### Distance to the site's neighbours and change in volume per atom of point defects in crystals that contain sulfur

This entry covers 9 point defects in crystals that contain sulfur. Their distance to the site's neighbours and change in volume per atom were calculated with PBE+D3(BJ), using VASP.

| crystal | crystal structure | defect | mean distance to neighbours (Å) | change in volume (%) |
|---|---|---|---|---|
| SnSeS | P3m1 | 25% P, +0.75% biaxial strain in the (0001) plane | 2.597 | -6.975 |
| TiPb2S6 | P-3m1 | Al-doped, cell of 36 atoms | 2.441 | -3.776 |
| NbW3Se4S4 | P3m1 | 25% P | 2.450 | -1.645 |
| TaNbS4 | P-6m2 | As-doped, cell of 24 atoms | 2.606 | -1.102 |
| ZrHfTi2S8 | P2/m | 6.25% As | 2.651 | -1.095 |
| MoTeS | Pm | 12.5% Bi | 2.858 | -0.185 |
| ZrMoS4 | P-6m2 | 6.25% As | 2.771 | -0.031 |
| ZrSnS4 | P3m1 | I-doped, cell of 36 atoms | 3.012 | 2.791 |
| WMoSe2S2 | P3m1 | In-doped, cell of 24 atoms | 2.616 | 3.253 |

Of all entries, I-doped ZrSnS4 shows the largest distance to the site's neighbours (3.012 Å). The smallest distance to the site's neighbours belongs to Al-doped TiPb2S6 (2.441 Å). In this table, the distance to the site's neighbours tends to be larger where the change in volume per atom is larger. Compare In-doped WMoSe2S2 with MoTeS with 12.5% Bi. The change in volume per atom of In-doped WMoSe2S2 is larger, at 3.253 % versus -0.185 %. Its distance to the site's neighbours, at 2.616 Å versus 2.858 Å, is smaller all the same. Averaged over the 3 crystals that contain zirconium, the distance to the site's neighbours is 2.811 Å. Averaged over all others, it is 2.595 Å.